# Shear modulus, elastic constant C11 and minimum optical phonon frequency of crystals that contain niobium

The table lists the shear modulus, elastic constant C11 and minimum optical phonon frequency of 6 crystals that contain niobium, calculated with rVV10 in the unnamed plane-wave code. The mean atomic mass does not come from the calculations. It follows from the formula.

| crystal | mean atomic mass (u) | shear modulus (GPa) | C11 (GPa) | min. optical phonon at Γ (cm⁻¹) |
|---|---|---|---|---|
| NbTeSe (P-3m1) | 100 | 21.98 | 102.12 | 16 |
| NbPt3S8 (P-3m1) | 78 | 22.96 | 135.31 | −112 |
| NbReMo2S8 (P-6m2) | 61 | 26.20 | 150.77 | 18 |
| NbWS4 (P-6m2) | 67 | 30.41 | 192.94 | 23 |
| TiNbSe (P4/nmm) | 73 | 39.42 | 195.43 | 59 |
| NbWMo2S8 (P-6m2) | 60 | 32.61 | 198.75 | 18 |

NbPt3S8 shows the lowest minimum optical phonon frequency, −112 cm⁻¹, and TiNbSe the highest, 59 cm⁻¹. A higher shear modulus tends to go with a higher minimum optical phonon frequency. Compare NbPt3S8 with NbTeSe: NbPt3S8 has the higher shear modulus (22.96 GPa versus 21.98 GPa) but the lower minimum optical phonon frequency (−112 cm⁻¹ versus 16 cm⁻¹). Check the table for negative frequencies first. Each one represents an imaginary mode, and a single imaginary mode is enough to show that the structure is unstable in this form.